## Computed band gaps for crystals that contain oxygen

We calculated the band gaps of 10 crystals that contain oxygen with LDA, using VASP 6.6.1, and collected the results in this table. The crystal structures were relaxed with PBEsol before these calculations. The mean atomic mass column comes straight from the chemical formula, not from the calculations.

| crystal | structure | mean atomic mass (u) | band gap (eV) |
|---|---|---|---|
| LuTaO4 | P2_1 | 70.0 | 3.2 |
| LaTaO4 | P2/c | 64.0 | 3.8 |
| Cu2HIO | Pnma | 54.2 | 0.5 |
| SnO2 | Pa-3 | 50.2 | 0.9 |
| LaNb2InO7 | I-4m2 | 50.1 | 0.2 |
| Ca2NbBiO6 | Pmm2 | 47.8 | 1.5 |
| CoCuRh4O8 | F-43m | 47.3 | 0.0 |
| Mg2Pd3O8 | P6_3mc | 38.1 | 0.7 |
| Ca6Ti2CoPdO12 | R32 | 31.5 | 0.0 |
| Ti2O3 | R-3c | 28.7 | 0.0 |

On the whole, a higher mean atomic mass goes along with a larger band gap in this table. Compare Cu2HIO with Ca2NbBiO6. Although the mean atomic mass of Cu2HIO is higher (54.2 u against 47.8 u), its band gap is smaller, at 0.5 eV against 1.5 eV.